For 11 crystals of the Cu3Au type, we calculated the elastic constant C44, transverse speed of sound and density of states near the Fermi level with AM05 as implemented in VASP 6.6.1. The column for mean atomic mass is derived from the formula, not from the calculations.

```
crystal  C44 (GPa)  transverse speed of sound (km/s)  DOS within 0.2 eV of the Fermi level (states/eV per atom)  mean atomic mass (u)
Au3Pd        48.48                               1.4                                                      0.349                   174
ScIn3        28.15                               2.0                                                      0.494                    97
InIr3       145.33                               2.3                                                      1.020                   173
GaIr3       153.32                               2.3                                                      1.113                   162
NiPt3       127.85                               2.3                                                      1.586                   161
CoPt3       135.84                               2.4                                                      1.338                   161
MnPt3       140.57                               2.5                                                      0.813                   160
ScPt3       136.98                               2.6                                                      0.669                   158
ScGa3        45.06                               2.7                                                      0.432                    64
Co3Pt       171.50                               3.0                                                      1.215                    93
MnNi3       151.29                               3.5                                                      1.183                    58
```

Crystals with a higher mean atomic mass tend to have a lower transverse speed of sound. CoPt3 and ScIn3 run against this tendency. CoPt3 has the higher mean atomic mass of the two (161 u against 97 u), yet its transverse speed of sound is higher (2.4 km/s against 2.0 km/s). MnNi3 shows the highest transverse speed of sound, 3.5 km/s. At the other end, Au3Pd has the lowest transverse speed of sound, 1.4 km/s. Despite a similar mean atomic mass, 174 u for Au3Pd and 173 u for InIr3, the two crystals differ clearly in transverse speed of sound: 1.4 km/s against 2.3 km/s.